The table lists the surface energy and mean nearest-neighbour distance of 9 films with (100) faces, calculated with MACE-MPA-0 in MACE.

```json
[
  {"crystal": "TiO2(100)", "crystal structure": "C2/m", "film": "5.8 Å", "surface energy (J/m²)": 0.35, "mean nearest-neighbour distance (Å)": 1.886},
  {"crystal": "Ti4O5(100)", "crystal structure": "I4/m", "film": "13.3 Å", "surface energy (J/m²)": 1.14, "mean nearest-neighbour distance (Å)": 2.014},
  {"crystal": "TiVO4(100)", "crystal structure": "P-42_1m", "film": "9.1 Å", "surface energy (J/m²)": 0.60, "mean nearest-neighbour distance (Å)": 1.847},
  {"crystal": "NbSi2BiO8(100)", "crystal structure": "I-4m2", "film": "3.4 Å", "surface energy (J/m²)": 0.64, "mean nearest-neighbour distance (Å)": 1.736},
  {"crystal": "Cr2AlB2(100)", "crystal structure": "Cmmm", "film": "8.7 Å", "surface energy (J/m²)": 2.98, "mean nearest-neighbour distance (Å)": 2.008},
  {"crystal": "Al2GaAs3(100)", "crystal structure": "I-4m2", "film": "4.0 Å", "surface energy (J/m²)": 0.60, "mean nearest-neighbour distance (Å)": 2.441},
  {"crystal": "Pt2SiGe(100)", "crystal structure": "Pmn2_1", "film": "5.5 Å", "surface energy (J/m²)": 1.19, "mean nearest-neighbour distance (Å)": 2.439},
  {"crystal": "TiPtSi2(100)", "crystal structure": "Pmn2_1", "film": "4.0 Å", "surface energy (J/m²)": 1.17, "mean nearest-neighbour distance (Å)": 2.487},
  {"crystal": "LiGaO2(100)", "crystal structure": "Pna2_1", "film": "10.8 Å", "surface energy (J/m²)": 1.21, "mean nearest-neighbour distance (Å)": 1.847}
]
```

Surface energy varies independently of mean nearest-neighbour distance across the listed crystals, as far as the table shows.